## Computed formation energy and mean nearest-neighbour distance across crystals that contain selenium

So far, 10 crystals that contain selenium have been calculated with RPBE+D3 in GPAW, and their formation energy and mean nearest-neighbour distance are listed in the table. Mean atomic masses were taken from the formulas, not from the calculations.

| crystal | formation energy (eV/atom) | mean nearest-neighbour distance (Å) | mean atomic mass (u) |
|---|---|---|---|
| AlGaSe3 (Cc) | −0.753 | 2.39 | 67 |
| Al2GaInSe6 (P1) | −0.740 | 2.41 | 71 |
| AlInSe3 (Cc) | −0.730 | 2.43 | 76 |
| GaSe (R3m) | −0.625 | 2.48 | 74 |
| GaSe (P6_3mc) | −0.624 | 2.48 | 74 |
| InSe (R3m) | −0.566 | 2.68 | 97 |
| GaSe (rock salt) | −0.438 | 2.76 | 74 |
| InSe (zinc blende) | −0.306 | 2.85 | 97 |
| GaTlTeSe (R3m) | −0.288 | 2.68 | 120 |
| GaSe (zinc blende) | −0.247 | 2.67 | 74 |

With some exceptions, the crystals whose mean nearest-neighbour distance is larger also show a higher formation energy. Against this trend, GaSe (rock salt) has a larger mean nearest-neighbour distance than GaSe (zinc blende) (2.76 Å and 2.67 Å), but its formation energy of −0.438 eV/atom is lower than the −0.247 eV/atom of GaSe (zinc blende). Although InSe (R3m) and GaSe (zinc blende) have nearly the same mean nearest-neighbour distance (2.68 Å and 2.67 Å), their formation energies differ clearly, at −0.566 eV/atom and −0.247 eV/atom.